For 11 crystals of space group C2/m, we calculated the density of states near the Fermi level and density with PBE, using GPAW 26.7.0, and gathered the results in the table. The mean atomic mass is simply worked out from the formula, not calculated like the other properties.

| crystal | DOS within 0.2 eV of the Fermi level (states/eV per atom) | mean atomic mass (u) | density (g/cm³) |
|---|---|---|---|
| Ir2B3 | 0.3 | 83.37 | 13.63 |
| Nb2W2Mo | 0.5 | 129.89 | 12.94 |
| Ni2WMo2 | 0.7 | 98.63 | 11.77 |
| Zr2Hf3C5 | 0.1 | 77.80 | 10.11 |
| Cu5Pd | 0.3 | 70.69 | 9.23 |
| Pt2RuTe6 | 0.5 | 139.65 | 9.13 |
| Ni3Ag2Sn2 | 0.6 | 89.89 | 8.49 |
| NbReSi4 | 0.2 | 65.24 | 7.80 |
| FeGe | 0.6 | 64.24 | 7.68 |
| CuInS2 | 0.3 | 60.62 | 5.51 |
| CrFeB8 | 0.1 | 19.43 | 4.37 |

Look down the table and a trend appears: crystals whose density is higher usually have a mean atomic mass that is higher. The trend does not hold for Ir2B3 and Pt2RuTe6. With 13.63 g/cm³ against 9.13 g/cm³, Ir2B3 is the one whose density is higher, but its mean atomic mass is lower (83.37 u against 139.65 u).

The roomier packing of Pt2RuTe6 settles the comparison with Ir2B3. Its volume per atom is 25.39 Å³, while that of Ir2B3 is 10.16 Å³. Because density equals mean atomic mass over volume per atom, this outweighs the heavier atoms of Pt2RuTe6, and Pt2RuTe6 is the less dense crystal. The same thing happens with Zr2Hf3C5 and Ni3Ag2Sn2. With 10.11 g/cm³, Zr2Hf3C5 has the higher density of the two (Ni3Ag2Sn2 has 8.49 g/cm³), and still its mean atomic mass is lower, at 77.80 u against 89.89 u for Ni3Ag2Sn2. Despite its heavier atoms, Ni3Ag2Sn2 falls behind Zr2Hf3C5 in density. Each of its atoms occupies 17.58 Å³, against 12.78 Å³ in Zr2Hf3C5, and since density is mean atomic mass divided by volume per atom, this is the whole story. Of all the crystals here, Ir2B3 has the highest density (13.63 g/cm³) and CrFeB8 the lowest (4.37 g/cm³).